Calculated defect formation energy and density of states near the Fermi level for point defects in crystals that contain cobalt

Below are the defect formation energy and density of states near the Fermi level of 13 point defects in crystals that contain cobalt. All values were calculated with r2SCAN+rVV10 using the unnamed plane-wave code.

| crystal | crystal structure | defect | defect formation energy (eV) | DOS within 0.4 eV of the Fermi level (states/eV per atom) |
|---|---|---|---|---|
| CoCuSi4 | R-3m | Cu-on-Si antisite (10-fold site), cell of 24 atoms | 0.46 | 0.3 |
| Ti2CoNi2Si4 | P3m1 | Ni vacancy (next to 5 Si and 3 Ti), cell of 35 atoms | 2.24 | 0.3 |
| Al5Co4Pt | P4/mmm | Al vacancy (site 1 of 3), cell of 39 atoms | 3.83 | 0.4 |
| Al4CoIr2 | R-3m | Al interstitial, cell of 29 atoms | -0.43 | 0.4 |
| ThCoSi3 | I4mm | Th-on-Co antisite, cell of 25 atoms | 7.45 | 0.5 |
| GaFe3Co4 | P4/mmm | Fe vacancy (site 3 of 3), cell of 31 atoms | 3.62 | 0.5 |
| Co5NiS8 | F-43m | Co vacancy (6-fold site), cell of 27 atoms | 2.60 | 0.6 |
| Co2P | I4/mmm | Co vacancy, +1.5% biaxial strain in the (001) plane, cell of 23 atoms | 1.40 | 0.6 |
| Ti3Co3SiGe2 | P-6 | Ge vacancy (next to 3 Co and 6 Ti), cell of 26 atoms | 3.23 | 0.6 |
| LiSc2Co | Heusler | Sc vacancy, cell of 31 atoms | 2.30 | 0.7 |
| Ta4Co3 | P6/mmm | B interstitial, cell of 29 atoms | 0.32 | 0.8 |
| TaNbCo6 | P-6m2 | O interstitial, cell of 25 atoms | -1.14 | 0.9 |
| TiCo6Mo | P-6m2 | Co vacancy (site 1 of 2), cell of 23 atoms | 2.05 | 1.0 |

Knowing the defect formation energy of a crystal in this table tells us little about its density of states near the Fermi level. At the top end of the defect formation energy column is the Th-on-Co antisite in ThCoSi3 (7.45 eV), and at the bottom end is the O interstitial in TaNbCo6 (-1.14 eV). The defect energies are for neutral defects, with atoms exchanged with the pure elements.